Here are 14 point defects in crystals that contain carbon with their change in volume per atom and distance to the site's neighbours, all calculated with PBE in the unnamed plane-wave code.

| crystal | crystal structure | defect | change in volume (%) | mean distance to neighbours (Å) |
|---|---|---|---|---|
| Nb4V2C3 | C2/m | 12.5% W | 0.371 | 2.12 |
| Nb4PC2S | P-6m2 | N-doped, +2.4% biaxial strain in the (0001) plane, cell of 32 atoms | -0.139 | 2.25 |
| In2CS | R3m | Si-doped, cell of 52 atoms | -0.885 | 1.80 |
| Zr8CN7 | C2/m | 7.14% B | 1.202 | 2.32 |
| Nb2AlC | P6_3/mmc | W-doped, cell of 32 atoms | -0.592 | 2.14 |
| Si4SnC5 | R3m | Ge-doped, cell of 70 atoms | 0.417 | 2.01 |
| ZrHf2CN2 | P3m1 | Bi-doped, cell of 24 atoms | 3.348 | 2.46 |
| Zr2SnC | P6_3/mmc | B-doped, cell of 32 atoms | 0.882 | 2.35 |
| La2C3 | I-43d | N-doped, cell of 40 atoms | -0.248 | 1.34 |
| Hf6C5 | C2/m | 6.67% Cl | 2.003 | 2.50 |
| Zr3CN | R3c | F-doped, cell of 30 atoms | 0.358 | 2.41 |
| TaNbC | P2/m | Hf-doped, cell of 24 atoms | 0.906 | 2.27 |
| NbSiC2 | P3m1 | P-doped, cell of 32 atoms | 3.081 | 2.22 |
| VSiC2 | P3m1 | 25% Bi | 16.056 | 2.46 |

On the whole, the change in volume per atom rises with the distance to the site's neighbours: where the distance to the site's neighbours is larger, the change in volume per atom tends to be larger too. F-doped Zr3CN and P-doped NbSiC2 go against this: F-doped Zr3CN has the larger distance to the site's neighbours (2.41 Å against 2.22 Å), yet its change in volume per atom is smaller, 0.358 % against 3.081 %. Nearly the same distance to the site's neighbours, 2.50 Å for Hf6C5 with 6.67% Cl and 2.46 Å for VSiC2 with 25% Bi, comes here with clearly different values of change in volume per atom: 2.003 % and 16.056 %. The distance to the site's neighbours ranges from 1.34 Å for N-doped La2C3 up to 2.50 Å for Hf6C5 with 6.67% Cl. The crystals that contain zirconium (4 of them) have a mean distance to the site's neighbours of 2.38 Å, the others one of 2.11 Å.